The table below covers 14 crystals that contain platinum. Its columns give the maximum atomic spin moments. None of these values was measured. They come from AM05 calculations in SIESTA 5.4.2. We did not relax the structures with the same method. That step was done with PBE. The mean atomic mass is not a calculated result. It follows from the formula. Calculations like these do not tell us whether all of these crystals can be made. Some exist only on paper.

| crystal | max. spin moment of an atom (μB) | mean atomic mass (u) |
|---|---|---|
| FeNiPdPt (Cmmm) | 3.085 | 104.0 |
| MnInPt (P6_3/mmc) | 3.832 | 121.6 |
| Fe3NiPt (P2/c) | 2.743 | 84.3 |
| Fe3NiPt (P2/m) | 2.762 | 84.3 |
| MnGaPt (P6_3/mmc) | 3.562 | 106.6 |
| Fe3Pt2 (C2/m) | 2.894 | 111.5 |
| NiPt3 (Cu3Au type) | 0.841 | 161.0 |
| MnCo2Ni2Pt2Ru (P4/mmm) | 3.424 | 97.7 |
| NiPt (P4/mmm) | 0.726 | 126.9 |
| FePtP (P-62m) | 2.376 | 94.0 |
| Fe3Ni4Pd4Pt (Pmm2) | 3.277 | 85.3 |
| MnPtGe (P6_3/mmc) | 3.524 | 107.5 |
| FePtSb (P-62m) | 2.646 | 124.2 |
| MnPtSb (I-4m2) | 4.013 | 123.9 |

Of all crystals here, MnPtSb has the largest maximum atomic spin moment: 4.013 μB. NiPt has the smallest maximum atomic spin moment: 0.726 μB. Knowing the maximum atomic spin moment of a crystal in this table does not tell you much about its mean atomic mass.